Below are 16 crystals that contain indium. Their band gaps come from calculations with HSE06@PBE in GPAW. The relaxation of the structures was done beforehand, with r2SCAN. The mean atomic mass follows from the formula alone. It is not a result of the calculations.

| crystal | mean atomic mass (u) | band gap (eV) |
|---|---|---|
| AlIn2Sb3 (I-4m2) | 103.65 | 0.8 |
| In2CdS4 (Aem2) | 67.18 | 2.2 |
| Ba2TaInO6 (Fm-3m) | 66.64 | 6.1 |
| La3In4BiO12 (Pm) | 63.85 | 4.1 |
| Rb2InAgCl6 (Fm-3m) | 60.63 | 2.4 |
| ZnIn2S4 (I-4) | 60.47 | 2.6 |
| Ga3InP4 (P3m1) | 55.99 | 1.6 |
| ZnIn4CdO8 (F-43m) | 54.65 | 2.6 |
| Al3InAs2P2 (Pm) | 50.94 | 2.1 |
| Al3In5N8 (C2/m) | 47.94 | 2.2 |
| GaInO3 (R3c) | 46.51 | 3.3 |
| LiInS2 (I4_1/amd) | 46.47 | 1.8 |
| Al2GaInP4 (Pm) | 45.30 | 2.2 |
| Al3GaIn4N8 (P3m1) | 45.13 | 1.6 |
| Al2Ga2InN5 (Cm) | 37.83 | 2.9 |
| Al3InO6 (R3) | 29.18 | 5.5 |

The largest band gap belongs to Ba2TaInO6, with 6.1 eV. The smallest band gap belongs to AlIn2Sb3, with 0.8 eV. We see no clear link between the mean atomic mass and the band gap here. The 5 crystals that contain oxygen have a mean band gap of 4.3 eV. For the rest, the mean is 2.0 eV. A similar mean atomic mass does not mean a similar band gap. In2CdS4 and Ba2TaInO6 have 67.18 u and 66.64 u for mean atomic mass. For band gap they have 2.2 eV and 6.1 eV. These calculations do not show whether all of these crystals can be made. Some of them exist only on paper.